The formation energy, mean nearest-neighbour distance and band gap listed here for 7 crystals that contain oxygen are calculated values. We obtained them with LDA in GPAW 26.7.0. The mean atomic mass in the table is not a result of the calculations. It follows directly from the formula.

| crystal | mean atomic mass (u) | formation energy (eV/atom) | mean nearest-neighbour distance (Å) | band gap (eV) |
|---|---|---|---|---|
| ScGaO3 (P6_3/mmc) | 32.5 | -3.027 | 1.965 | 2.8 |
| YNiO3 (P6_3/mmc) | 39.1 | -2.433 | 1.916 | 0.0 |
| NaWO3 (cubic perovskite) | 51.0 | -2.481 | 2.076 | 0.0 |
| ZrHf2NbO8 (Pmm2) | 55.8 | -3.591 | 2.045 | 0.0 |
| VInPb2O6 (P4/mmm) | 67.6 | -1.786 | 2.078 | 0.0 |
| HfTiPb2O6 (Pmm2) | 73.7 | -2.715 | 2.023 | 2.2 |
| SrWSeO2 (P4/mmm) | 76.5 | -1.890 | 2.261 | 0.0 |

Across the table, a higher mean atomic mass tends to go with a larger mean nearest-neighbour distance. HfTiPb2O6 and NaWO3 are an example where the tendency fails: the mean atomic mass of HfTiPb2O6 is higher (73.7 u against 51.0 u), and still its mean nearest-neighbour distance, 2.023 Å, is smaller than the 2.076 Å found for NaWO3.